## Band gaps of crystals that contain fluorine

The following table holds calculated values. It gives the band gaps for 14 crystals that contain fluorine. The calculations used WC in FLEUR MaX-R8.1. All structures had already been relaxed with PBEsol. This is a different method from the one used for the values. The mean atomic mass is fixed by the composition. It was not calculated.

```
crystal    structure  mean atomic mass (u)  band gap (eV)
AgF         P6_3/mmc                 63.43           0.00
AgF        rock salt                 63.43           0.00
CaAgTeF       P4/nmm                 73.64           1.33
CdF2          P3_121                 50.14           2.14
NaZn2TlF6       Pmm2                 47.21           3.74
Tl2BrF        P4/mmm                126.92           1.26
Sb4N3F3         C2/m                 58.61           0.21
ScF3       ReO3 type                 25.49           6.23
ZnF2          rutile                 34.46           3.49
Sn3PbF8        Pm-3m                 59.61           3.19
Cs2HF         P4/mmm                 71.46           2.36
Au4NF          P-43m                136.81           0.00
NaLi3F4        Pm-3m                 14.98           7.80
Na4I3F         Pm-3m                 61.46           3.74
```

The mean band gap is 5.09 eV for the 3 crystals that contain sodium. It is 1.84 eV for all other crystals. As a rule, a larger band gap goes with a lower mean atomic mass in this table. Cs2HF and Sb4N3F3 go against this tendency. The band gap of Cs2HF is larger, at 2.36 eV against 0.21 eV. Yet its mean atomic mass is higher, at 71.46 u against 58.61 u. The tendency also fails for Tl2BrF and AgF (P6_3/mmc). Here Tl2BrF has a larger band gap (1.26 eV versus 0.00 eV). Its mean atomic mass, however, is higher (126.92 u versus 63.43 u).